This screening covers 10 crystals of space group Cmmm. For each crystal, the bulk modulus, Young's modulus and mean nearest-neighbour distance were computed at the PET-OMat-S level using UPET.

```
crystal      bulk modulus (GPa)  Young's modulus (GPa)  mean nearest-neighbour distance (Å)
VWSi4                     190.3                 339.08                               2.5856
VW3                       265.0                 290.92                               2.6774
YScGaN3                   161.1                 266.10                               2.1737
NbAl6W                    132.1                 218.73                               2.7049
YOs2ReSi2                 213.9                 183.09                               2.5797
Al6Co2Cu3Rh               145.6                 155.74                               2.5285
MnPd7                     130.6                 130.40                               2.7449
Mg4Ni3Ag                   83.2                  85.25                               2.6804
In2CoAu                    86.3                  82.59                               2.7556
ZrW                       156.6                  68.33                               2.8827
```

The bulk modulus of VW3 is the highest in this set, at 265.0 GPa. At the other end, Mg4Ni3Ag has a bulk modulus of 83.2 GPa. Sorting by Young's modulus roughly sorts the crystals by bulk modulus as well. Where the Young's modulus is higher, the bulk modulus is usually higher.

An example against the trend is MnPd7. Its Young's modulus of 130.40 GPa exceeds the 68.33 GPa of ZrW. Its bulk modulus of 130.6 GPa is nonetheless lower than that of ZrW, which is 156.6 GPa. YScGaN3 and YOs2ReSi2 likewise depart from the tendency. Of the two, YScGaN3 has the higher Young's modulus (266.10 GPa against 183.09 GPa). Its bulk modulus (161.1 GPa) is still lower than that of YOs2ReSi2 (213.9 GPa). The mean bulk modulus is 186.0 GPa for the 4 crystals that contain tungsten. It is 136.8 GPa for all other crystals listed.

Calculations of this kind do not show whether all of these crystals can be made. Some of them exist only on paper.